Density, minimum direct gap and volume per atom of crystals of space group P2_1/c

The table below lists the density, minimum direct gap and volume per atom of 7 crystals of space group P2_1/c, calculated with rev-vdW-DF2 in CP2K. The mean atomic mass is given by the formula alone, so it is not a calculated result.

| crystal | mean atomic mass (u) | density (g/cm³) | minimum direct gap (eV) | volume per atom (Å³) |
|---|---|---|---|---|
| PdPtS4 | 72 | 6.023 | 0.7 | 19.7 |
| FeAsS | 54 | 6.220 | 0.9 | 14.5 |
| OsAsS | 99 | 9.867 | 1.4 | 16.7 |
| TiGeO4 | 31 | 4.992 | 1.4 | 10.2 |
| ZrHfO4 | 56 | 7.319 | 3.6 | 12.6 |
| H3CCl | 10 | 1.323 | 5.3 | 12.7 |
| GeH3F | 19 | 2.420 | 5.4 | 13.0 |

The density ranges from 1.323 g/cm³ for H3CCl to 9.867 g/cm³ for OsAsS. As a rule, a higher mean atomic mass goes with a higher density in this table, with some exceptions. PdPtS4 and FeAsS go against this. The mean atomic mass of PdPtS4 is higher (72 u against 54 u), but its density is lower than that of FeAsS (6.023 g/cm³ against 6.220 g/cm³). The larger volume per atom of PdPtS4 accounts for its lower density. It is 19.7 Å³, against 14.5 Å³ for FeAsS, which more than makes up for the heavier atoms of PdPtS4. Taking the 3 crystals that contain sulfur on their own, their density averages 7.370 g/cm³, against 4.013 g/cm³ for the rest.